For 8 crystals with the spinel structure, band gap, lattice parameter a and formation energy were computed with SIESTA at the LDA level and are collected below.

| crystal | band gap (eV) | a (Å) | formation energy (eV/atom) |
|---|---|---|---|
| CuRh2Te4 | 0.000 | 10.93 | -0.20 |
| CuRh2Se4 | 0.000 | 10.25 | -0.30 |
| LiAu2F4 | 0.000 | 9.10 | -1.27 |
| LiAg2F4 | 0.000 | 9.01 | -1.71 |
| Na2LiF4 | 0.000 | 8.77 | -2.54 |
| LiCu2F4 | 0.000 | 8.46 | -1.96 |
| TiFe2O4 | 0.000 | 8.32 | -2.19 |
| ZnAl2O4 | 4.384 | 8.02 | -3.17 |

Where the formation energy is higher, the lattice parameter a is usually larger too. This does not hold for LiCu2F4 and Na2LiF4: LiCu2F4 has the higher formation energy (-1.96 eV/atom against -2.54 eV/atom), but its lattice parameter a is smaller (8.46 Å against 8.77 Å). The 3 crystals that contain copper have a mean lattice parameter a of 9.88 Å, the others 8.64 Å. Lattice parameters a range from 8.02 Å for ZnAl2O4 to 10.93 Å for CuRh2Te4. Lattice parameter a increases monotonically along LiCu2F4 8.46 Å, LiAg2F4 9.01 Å, LiAu2F4 9.10 Å, where a single element moves down its group.